For 13 crystals that contain aluminium, we calculate the formation energy and density of states near the Fermi level with r2SCAN, running the calculations in VASP, and collect the results in the table below. The mean atomic mass is simple arithmetic on the formula, not an output of the calculations.

| crystal | formation energy (eV/atom) | mean atomic mass (u) | DOS within 0.2 eV of the Fermi level (states/eV per atom) |
|---|---|---|---|
| HfAlCoCu (Pmm2) | -0.0987 | 82 | 0.636 |
| Al2NiPt (I4/mmm) | -0.8617 | 77 | 0.397 |
| AlCu2Ag (R3m) | -0.0660 | 65 | 0.260 |
| Al4RhRu3 (Im-3m) | -0.8506 | 64 | 0.654 |
| Al2Cu5Ag (R-3m) | -0.1170 | 60 | 0.256 |
| Sr4Al2PN (Amm2) | -0.4855 | 56 | 0.386 |
| LaAl3 (P6_3/mmc) | 0.2299 | 55 | 0.289 |
| Al2Mo (I4/mmm) | -0.1120 | 50 | 0.865 |
| ZnAl4Ni (I422) | -0.2130 | 39 | 0.330 |
| Sr2AlO4 (I4/mmm) | -2.9480 | 38 | 1.023 |
| Sc3AlO (Pm-3m) | -1.5873 | 36 | 0.662 |
| ScAlP2 (P4/mmm) | -0.9404 | 33 | 0.142 |
| Al4PN3 (P3m1) | -1.1838 | 23 | 0.034 |

The density of states near the Fermi level ranges from 0.034 states/eV per atom for Al4PN3 up to 1.023 states/eV per atom for Sr2AlO4. Knowing the density of states near the Fermi level of a crystal here tells us little about its formation energy. The mean density of states near the Fermi level reaches 0.187 states/eV per atom in the 3 crystals that contain phosphorus and 0.537 states/eV per atom in the remaining crystals.